Calculations with VASP 6.6.1 at the PBEsol level furnish the maximum zone-centre phonon frequency without LO shift, volume per atom, minimum optical phonon frequency and minimum direct gap of the 18 crystals of four elements collected in the following table.

| crystal | structure | max. phonon at Γ, no LO shift (cm⁻¹) | volume per atom (Å³) | min. optical phonon at Γ (cm⁻¹) | minimum direct gap (eV) |
|---|---|---|---|---|---|
| Rb2LuAgI6 | Fm-3m | 142 | 40.5 | -28.99 | 2.17 |
| Zn2HgTe2Se | Imm2 | 195 | 28.2 | 28.79 | 0.20 |
| MgCd3Se2S2 | Cmm2 | 327 | 25.9 | 44.37 | 1.18 |
| Al2Ga2Sb3As | Fmm2 | 338 | 27.3 | 59.82 | 0.48 |
| GaIn2SbP2 | Imm2 | 345 | 26.2 | 59.09 | 0.29 |
| Ba2HfSe2S2 | I4/mmm | 359 | 27.8 | 54.42 | 0.49 |
| HfZnCu2S4 | I-42m | 370 | 19.2 | 59.75 | 1.24 |
| AlAuSeS | I2_12_12_1 | 411 | 22.0 | -37.58 | 0.61 |
| YSc2InN4 | I-4m2 | 511 | 12.4 | 140.37 | 0.67 |
| LiCdPS4 | I-4 | 544 | 22.9 | 56.65 | 3.05 |
| CaMgZnO3 | P3m1 | 587 | 13.6 | 58.09 | 1.80 |
| ScAl2GaO6 | P-3m1 | 753 | 10.0 | 114.03 | 3.37 |
| BaZr2PbO6 | I4mm | 799 | 14.6 | -60.32 | 3.32 |
| Ca2ScTaO6 | Fm-3m | 909 | 12.8 | -228.84 | 3.12 |
| ZrSi2GeO8 | I-4 | 916 | 9.4 | -70.38 | 2.42 |
| Rb2KVO8 | I-42m | 958 | 15.2 | 46.25 | 1.29 |
| LiTa2HO6 | R3 | 1174 | 10.9 | -1394.57 | 3.67 |
| NaCdHBr2 | Pmmm | 1583 | 22.1 | 49.95 | 2.42 |

At 3.67 eV, the minimum direct gap of LiTa2HO6 is the largest in the table, whereas that of Zn2HgTe2Se, at 0.20 eV, is the smallest. The maximum zone-centre phonon frequency without LO shift and the minimum direct gap broadly rise together: where the one is higher, the other is usually larger as well. Compare AlAuSeS with Rb2LuAgI6: the maximum zone-centre phonon frequency without LO shift is higher for AlAuSeS (411 cm⁻¹, against 142 cm⁻¹), whereas the minimum direct gap is smaller (0.61 eV, against 2.17 eV). Likewise, Rb2KVO8 has a higher maximum zone-centre phonon frequency without LO shift than LiCdPS4 (958 cm⁻¹ and 544 cm⁻¹ respectively), but the minimum direct gap of Rb2KVO8, at 1.29 eV, is smaller than that of LiCdPS4, at 3.05 eV. Those crystals that contain oxygen, 7 in number, average 2.71 eV in minimum direct gap, whereas the rest average 1.16 eV.

As is customary, imaginary phonon frequencies appear in the table as negative numbers. Any such value indicates that the structure in question is not stable as it stands.